Overview of crystals of space group P4/mmm that contain selenium with calculated lattice parameter a, Fermi velocity and transverse speed of sound

We calculate the lattice parameter a, Fermi velocity and transverse speed of sound of 7 crystals of space group P4/mmm that contain selenium with PBE, using VASP, and collect the values in the table below.

| crystal | a (Å) | mean Fermi velocity (×10⁵ m/s) | transverse speed of sound (km/s) |
|---|---|---|---|
| NaInSe | 4.16 | 6.32 | 1.625 |
| LiPSe2 | 3.75 | 4.27 | 2.832 |
| Cd2TeSe | 4.20 | 4.32 | 1.836 |
| AlSnAsSe | 4.03 | 9.43 | 2.596 |
| Zn2TeSe | 3.94 | 4.97 | 2.092 |
| AlGeAsSe | 3.87 | 9.38 | 3.048 |
| CdPbSe2 | 4.24 | 5.84 | 1.827 |

Ranking the crystals by transverse speed of sound and by lattice parameter a gives broadly opposite orders, with a higher transverse speed of sound usually meaning a smaller lattice parameter a. The tendency does not hold between Cd2TeSe and NaInSe: the transverse speed of sound is 1.836 km/s for Cd2TeSe and 1.625 km/s for NaInSe, but the lattice parameter a is 4.20 Å for Cd2TeSe and 4.16 Å for NaInSe, so Cd2TeSe has the larger lattice parameter a. Of all entries, AlGeAsSe reaches the highest transverse speed of sound (3.048 km/s), while NaInSe shows the lowest (1.625 km/s).